Table of net spin moment per atom and density of states near the Fermi level for crystals of space group P-6m2

The following table holds the net spin moment per atom and density of states near the Fermi level of 8 crystals of space group P-6m2. Each value was obtained from a rev-vdW-DF2 calculation in VASP. Before these calculations, the structures were relaxed with PBE+D3(BJ).

| crystal | net moment per atom (μB) | DOS within 0.2 eV of the Fermi level (states/eV per atom) |
|---|---|---|
| VMoSe4 | 0.14 | 0.306 |
| VSeS | 0.24 | 0.583 |
| ReSnTe2S2 | 0.00 | 0.571 |
| VMoS4 | 0.11 | 0.361 |
| VBiAs2Cl2 | 0.15 | 0.796 |
| VReSe4 | 0.03 | 0.886 |
| TiReSe4 | 0.02 | 0.738 |
| VCrS4 | 0.09 | 0.421 |

At 0.886 states/eV per atom, the density of states near the Fermi level of VReSe4 is the highest in the table. At the other end stands VMoSe4, with 0.306 states/eV per atom. In these data, the net spin moment per atom and the density of states near the Fermi level appear unrelated. Of the crystals in the table, 3 contain rhenium. Their density of states near the Fermi level averages 0.732 states/eV per atom, against 0.493 states/eV per atom for the others.